**Crystals that contain oxygen: densities of states near the Fermi level**

We consider 13 crystals that contain oxygen. Their densities of states near the Fermi level, given in the table, are results of LDA calculations carried out in GPAW 26.7.0. It should be mentioned that the crystal structures had been relaxed with r2SCAN before these values were calculated. The mean atomic mass is given for reference. It is determined by the formula rather than by the calculations.

| crystal | structure | mean atomic mass (u) | DOS within 0.2 eV of the Fermi level (states/eV per atom) |
|---|---|---|---|
| Zr2GeO6 | I4/mmm | 39.0 | 0.06 |
| LaCoO3 | R-3c | 49.2 | 0.65 |
| Mg2Cu3O5 | Imm2 | 31.9 | 0.78 |
| Zr3O | R-3c | 72.4 | 0.47 |
| TiRuBi2O6 | C2/m | 66.3 | 0.37 |
| In2CdGeO6 | P-6m2 | 51.1 | 0.08 |
| GeO2 | fluorite | 34.9 | 0.10 |
| TiBiO3 | R3m | 61.0 | 0.64 |
| Li2SnPbO4 | P-6m2 | 50.5 | 0.14 |
| WMoO6 | P4/mmm | 47.0 | 0.20 |
| NbO2 | rutile | 41.6 | 0.49 |
| VO2 | P4_2/mnm | 27.6 | 0.61 |
| ZnGa2GeO6 | P-6m2 | 37.3 | 0.07 |

No consistent connection between the density of states near the Fermi level and the mean atomic mass can be discerned in these data.